Using the unnamed code with PBE, I obtained mean nearest-neighbour distance, effective electron mass, effective hole mass and minimum optical phonon frequency for 7 crystals that contain aluminium. These are listed in the table.

```
crystal	structure	mean nearest-neighbour distance (Å)	electron mass (mₑ)	hole mass (mₑ)	min. optical phonon at Γ (cm⁻¹)
AlInP2	R3m	2.43	0.12	0.298	78.58
Al2GaIn2P5	R3m	2.42	0.12	0.239	44.15
Al6As3P2N	P31m	2.21	0.17	0.319	95.79
Sc4Al3InN8	C2/m	2.13	0.48	0.464	109.35
AlFe2BiO6	R3	1.98	1.73	1.565	109.53
ScAl2InN4	P3m1	1.97	0.27	0.851	84.94
YScAl2O6	Imm2	1.95	1.50	1.165	-74.70
```

As a rule, the effective hole mass is smaller where the mean nearest-neighbour distance is larger, though not in every case. An exception is AlInP2: its mean nearest-neighbour distance (2.43 Å) is larger than that of Al2GaIn2P5 (2.42 Å), yet its effective hole mass (0.298 mₑ) is larger than that of Al2GaIn2P5 (0.239 mₑ). In the phonon table, I list imaginary frequencies as negative numbers. Wherever one appears, the structure is not stable in this form. Calculations of this kind say nothing about whether each of these crystals can be made, and some exist only on paper.